# Results for crystals of space group I-4m2: Young's moduli

This table lists the Young's moduli of 16 crystals of space group I-4m2, as calculated with Stillinger-Weber in LAMMPS 22 Jul 2025. Mean atomic masses in the table follow from the formulas and are not results of the calculations.

<table>
<tr><th>crystal</th><th>mean atomic mass (u)</th><th>Young's modulus (GPa)</th></tr>
<tr><td>Hg5Te3Se2</td><td>154.37</td><td>42.37</td></tr>
<tr><td>ZnCd2Te3</td><td>112.17</td><td>51.95</td></tr>
<tr><td>CdHgTeSe</td><td>129.89</td><td>52.48</td></tr>
<tr><td>Hg5Se2S3</td><td>125.71</td><td>58.34</td></tr>
<tr><td>Zn2HgS3</td><td>71.25</td><td>59.62</td></tr>
<tr><td>Hg7Se2S5</td><td>123.03</td><td>60.17</td></tr>
<tr><td>Cd5TeSe4</td><td>100.55</td><td>70.23</td></tr>
<tr><td>Cd5TeSe2S2</td><td>91.17</td><td>76.75</td></tr>
<tr><td>Zn5Se4S</td><td>67.48</td><td>78.51</td></tr>
<tr><td>Zn2CdS3</td><td>56.56</td><td>78.89</td></tr>
<tr><td>Cd2HgSeS2</td><td>94.75</td><td>81.41</td></tr>
<tr><td>Zn5TeSe2S2</td><td>67.66</td><td>81.64</td></tr>
<tr><td>ZnCd2Se2S</td><td>80.03</td><td>83.64</td></tr>
<tr><td>Zn8Te4Se3S</td><td>81.40</td><td>85.22</td></tr>
<tr><td>Cd3Se2S</td><td>87.87</td><td>85.34</td></tr>
<tr><td>ZnCd6S7</td><td>68.88</td><td>95.55</td></tr>
</table>

Young's modulus ranges from 42.37 GPa for Hg5Te3Se2 to 95.55 GPa for ZnCd6S7. In most cases, the crystals whose mean atomic mass is higher have a lower Young's modulus. Cd3Se2S and Zn5Se4S go against this tendency. The mean atomic mass of Cd3Se2S is higher (87.87 u against 67.48 u), but its Young's modulus is higher (85.34 GPa against 78.51 GPa). A mean Young's modulus of 77.09 GPa is found for the 12 crystals that contain sulfur, against 54.26 GPa for the others.

It remains open from these calculations whether each crystal can be made. Several of them exist only on paper.